Below are the volume per atom and minimum direct gap of 13 crystals with the half-Heusler structure. They were calculated, not measured. The method was AM05, and the program was SIESTA. The mean atomic mass depends only on the formula. It is not an output of the calculations.

```
crystal,mean atomic mass (u),volume per atom (Å³),minimum direct gap (eV)
ZrNF,41,11.5,3.71
TiPtSn,121,19.5,1.51
LiZnN,29,9.6,0.69
LiGaSi,35,16.9,1.33
HfPtGe,149,19.0,1.42
LiInSi,50,20.1,0.67
TiPtGe,105,17.4,1.80
LiZnP,34,15.4,1.72
LiZnAs,49,17.4,0.68
LiZnSb,65,21.3,0.78
ZrPtGe,120,19.3,1.90
TiPtSi,90,16.6,1.76
NaBeAs,36,16.1,2.03
```

The volume per atom ranges from 9.6 Å³ for LiZnN to 21.3 Å³ for LiZnSb. Where the volume per atom is larger, the mean atomic mass is mostly higher too. LiZnSb and HfPtGe go against this tendency. LiZnSb has the larger volume per atom, 21.3 Å³ against 19.0 Å³. Yet its mean atomic mass is lower, 65 u against 149 u. In the series TiPtGe 17.4 Å³, ZrPtGe 19.3 Å³, HfPtGe 19.0 Å³, one element moves down its group. The volume per atom does not change in one direction throughout.